I ran PBEsol calculations in GPAW 26.7.0 for 14 crystals of two elements. The table gives their maximum zone-centre phonon frequency without LO shift, density of states near the Fermi level and density. Mean atomic mass needs no calculation here. The formula alone gives it.

| crystal | structure | max. phonon at Γ, no LO shift (cm⁻¹) | DOS within 0.2 eV of the Fermi level (states/eV per atom) | density (g/cm³) | mean atomic mass (u) |
|---|---|---|---|---|---|
| HfW | CsCl type | 161 | 1.532 | 16.742 | 181 |
| AlIr3 | Cu3Au type | 272 | 1.019 | 17.973 | 151 |
| SrLi2 | cubic Laves | 275 | 0.994 | 1.783 | 34 |
| TiGa | P4/mmm | 270 | 0.692 | 6.423 | 59 |
| V3Fe | Fm-3m | 309 | 0.661 | 7.194 | 52 |
| VO2 | fluorite | 563 | 0.661 | 5.267 | 28 |
| InP | rock salt | 173 | 0.523 | 5.966 | 73 |
| TaGa | P4/mmm | 228 | 0.422 | 12.839 | 125 |
| HgPb | WC type | 90 | 0.409 | 12.674 | 204 |
| LiPt | CsCl type | 455 | 0.350 | 13.392 | 101 |
| NbH2 | fluorite | 1307 | 0.323 | 6.871 | 32 |
| Al3Cu | P4/mmm | 292 | 0.294 | 4.065 | 36 |
| NaGa4 | I4/mmm | 250 | 0.213 | 5.050 | 60 |
| GePb | zinc blende | 181 | 0.163 | 7.402 | 140 |

NbH2 has the highest maximum zone-centre phonon frequency without LO shift in the table, at 1307 cm⁻¹. HgPb has the lowest, at 90 cm⁻¹. Crystals with a higher maximum zone-centre phonon frequency without LO shift mostly have a lower mean atomic mass. It is a tendency, not a strict rule. AlIr3 is one case that doesn't fit. Its maximum zone-centre phonon frequency without LO shift of 272 cm⁻¹ is higher than the 173 cm⁻¹ of InP. Its mean atomic mass of 151 u is higher than the 73 u of InP. A further case is LiPt next to SrLi2. The maximum zone-centre phonon frequency without LO shift is 455 cm⁻¹ for LiPt and 275 cm⁻¹ for SrLi2, which makes it higher for LiPt. The mean atomic mass of LiPt, at 101 u, is still higher than that of SrLi2, at 34 u. AlIr3 and TiGa have nearly the same maximum zone-centre phonon frequency without LO shift, 272 cm⁻¹ and 270 cm⁻¹. Their mean atomic mass differs clearly, 151 u against 59 u.